Calculated band gaps in crystals that contain sulfur

Calculations with r2SCAN0+SOC in the unnamed code gave band gaps for 6 crystals that contain sulfur. The table collects the results. Relaxation of the structures was done separately, with r2SCAN. The column of mean atomic mass needs no calculation. The formula fixes it.

| crystal | structure | mean atomic mass (u) | band gap (eV) |
|---|---|---|---|
| Be4S3O | P-43m | 18.53 | 4.499 |
| LiGaS2 | I-42d | 35.20 | 5.224 |
| NaGaS2 | I-42d | 39.21 | 4.818 |
| BeAg2GeS4 | I-4 | 53.20 | 3.625 |
| AgGaS2 | I-42d | 60.43 | 3.227 |
| GaAuS2 | I-42d | 82.70 | 1.820 |

The band gap is largest for LiGaS2 (5.224 eV). It is smallest for GaAuS2 (1.820 eV). Crystals with a larger band gap mostly have a lower mean atomic mass. The rule has exceptions. Compare LiGaS2 with Be4S3O. The band gap of LiGaS2 is larger: 5.224 eV against 4.499 eV. The mean atomic mass of LiGaS2 is higher: 35.20 u against 18.53 u.